Volume per atom and band gap of crystals of space group P6_3mc

This table gives calculated volume per atom and band gap of 7 crystals of space group P6_3mc. The calculations were done with PBE in SIESTA.

```
crystal  volume per atom (Å³)  band gap (eV)
HfC                     14.98            0.0
Zn2SeS                  22.35            1.5
SiGe3                   23.43            0.0
MgS                     23.61            3.3
HfNbAlC                 15.63            0.0
MgTe                    34.96            2.4
SiSn6O8                 19.18            1.7
```

In general, the volume per atom increases with the band gap, though not in every case. SiSn6O8 and SiGe3 go against this. SiSn6O8 has the larger band gap (1.7 eV against 0.0 eV), yet its volume per atom, 19.18 Å³, is smaller than that of SiGe3, 23.43 Å³.

Volumes from PBE tend to be slightly larger than measured ones, which makes the densities slightly too low.